### Volume per atom, effective electron mass and minimum direct gap, calculated for crystals that contain rhodium

For each of 13 crystals that contain rhodium, the table gives the volume per atom, effective electron mass and minimum direct gap as calculated with PBEsol in VASP 6.6.1.

<table>
<tr><th>crystal</th><th>volume per atom (Å³)</th><th>electron mass (mₑ)</th><th>minimum direct gap (eV)</th></tr>
<tr><td>K2NaRhF6 (Fm-3m)</td><td>14.5</td><td>1.8</td><td>2.0</td></tr>
<tr><td>Rb2NaRhF6 (Fm-3m)</td><td>15.2</td><td>1.8</td><td>1.9</td></tr>
<tr><td>TiRhAs (half-Heusler)</td><td>16.5</td><td>0.6</td><td>1.8</td></tr>
<tr><td>KRhO2 (R-3m)</td><td>12.4</td><td>1.0</td><td>1.6</td></tr>
<tr><td>Rb2LiRhBr6 (P-3m1)</td><td>29.3</td><td>1.0</td><td>1.4</td></tr>
<tr><td>ZrRhAs (half-Heusler)</td><td>18.3</td><td>0.3</td><td>1.4</td></tr>
<tr><td>Li2ScRhO4 (P-3m1)</td><td>12.0</td><td>1.0</td><td>1.3</td></tr>
<tr><td>Li2AlRhO4 (P-3m1)</td><td>10.7</td><td>0.9</td><td>1.2</td></tr>
<tr><td>NbRhGe (half-Heusler)</td><td>17.2</td><td>0.2</td><td>1.0</td></tr>
<tr><td>MgZnRh4O8 (F-43m)</td><td>11.0</td><td>0.5</td><td>0.8</td></tr>
<tr><td>NbRhSi (half-Heusler)</td><td>16.6</td><td>0.2</td><td>0.8</td></tr>
<tr><td>ZnCdRh4O8 (F-43m)</td><td>11.5</td><td>0.9</td><td>0.7</td></tr>
<tr><td>HfRhBi (half-Heusler)</td><td>21.2</td><td>0.1</td><td>0.3</td></tr>
</table>

Values of minimum direct gap range from 0.3 eV for HfRhBi to 2.0 eV for K2NaRhF6. Where the minimum direct gap is larger, the effective electron mass is mostly larger too. TiRhAs and Li2ScRhO4 run against this: TiRhAs has the larger minimum direct gap (1.8 eV against 1.3 eV), yet its effective electron mass is smaller, 0.6 mₑ against 1.0 mₑ. ZrRhAs and ZnCdRh4O8 also run against the tendency. The minimum direct gap of ZrRhAs is larger (1.4 eV versus 0.7 eV), but its effective electron mass is smaller than that of ZnCdRh4O8 (0.3 mₑ versus 0.9 mₑ).